Calculations with PBEsol in GPAW were carried out for 10 crystals that contain molybdenum, and the resulting product of resistivity and mean free path, density of states near the Fermi level, volume per atom and formation energy are tabulated below.

| crystal | resistivity × mean free path (×10⁻¹⁶ Ω m²) | DOS within 0.2 eV of the Fermi level (states/eV per atom) | volume per atom (Å³) | formation energy (eV/atom) |
|---|---|---|---|---|
| W2MoC3 (P-6m2) | 21.01 | 0.18 | 10.24 | -0.239 |
| HfMoN (P3m1) | 14.31 | 0.31 | 13.48 | -0.897 |
| TaMoN2 (Imm2) | 10.88 | 0.34 | 10.27 | -0.944 |
| TiMoGe4 (P4/mmm) | 15.06 | 0.38 | 15.20 | -0.328 |
| HfMoCO (P3m1) | 22.78 | 0.38 | 11.20 | -1.027 |
| Mo2AsP (P-6m2) | 11.15 | 0.43 | 14.97 | -0.527 |
| TaMoCO (P3m1) | 10.07 | 0.52 | 10.71 | -0.854 |
| AgMo3 (Cu3Au type) | 7.41 | 0.61 | 15.35 | 0.369 |
| PtRhMo2 (P4mm) | 9.02 | 0.65 | 14.80 | -0.168 |
| TiTaMo2 (P4mm) | 6.06 | 1.01 | 15.96 | -0.089 |

The product of resistivity and mean free path ranges from 6.06 ×10⁻¹⁶ Ω m² for TiTaMo2 to 22.78 ×10⁻¹⁶ Ω m² for HfMoCO. A tendency can be seen in the table: where the product of resistivity and mean free path is larger, the density of states near the Fermi level is usually lower. Exceptions do occur. For HfMoCO, a product of resistivity and mean free path of 22.78 ×10⁻¹⁶ Ω m² is found together with a density of states near the Fermi level of 0.38 states/eV per atom, and for HfMoN, a product of resistivity and mean free path of 14.31 ×10⁻¹⁶ Ω m² together with a density of states near the Fermi level of 0.31 states/eV per atom. Thus HfMoCO has the larger product of resistivity and mean free path, but its density of states near the Fermi level is higher. If the crystals that contain carbon are taken separately, 3 in number, their mean product of resistivity and mean free path is found to be 17.95 ×10⁻¹⁶ Ω m², compared with 10.56 ×10⁻¹⁶ Ω m² for the remainder.